Calculated values (r2SCAN, VASP) of the effective electron mass and effective hole mass for 8 crystals of space group Pm follow. Relaxation of the structures was done first, with PBE. The formula alone determines the mean atomic mass given in the table.

| crystal | electron mass (mₑ) | hole mass (mₑ) | mean atomic mass (u) |
|---|---|---|---|
| TaNbV2O10 | 2.48 | 2.55 | 38.3 |
| Pb2TeS | 0.75 | 0.18 | 143.5 |
| Cd3HgSe2S2 | 0.08 | 0.23 | 95.0 |
| Mg3Zn4CdO8 | 0.25 | 0.91 | 35.9 |
| TaSbO5 | 0.47 | 2.07 | 54.7 |
| Cd3HgSe3S | 0.07 | 0.18 | 100.8 |
| Sn2TeS | 0.19 | 0.23 | 99.3 |
| Ge2TeS | 0.23 | 0.54 | 76.2 |

Going down the group, each step lowers the effective hole mass: Ge2TeS 0.54 mₑ, Sn2TeS 0.23 mₑ, Pb2TeS 0.18 mₑ. On the whole, as mean atomic mass rises, effective hole mass falls, with some departures. TaNbV2O10 and Mg3Zn4CdO8 do not fit. The mean atomic mass is higher for TaNbV2O10 (38.3 u against 35.9 u), while the effective hole mass of TaNbV2O10 is larger (2.55 mₑ against 0.91 mₑ). Mean effective hole mass: 0.27 mₑ for the 5 crystals that contain sulfur, 1.84 mₑ for the rest.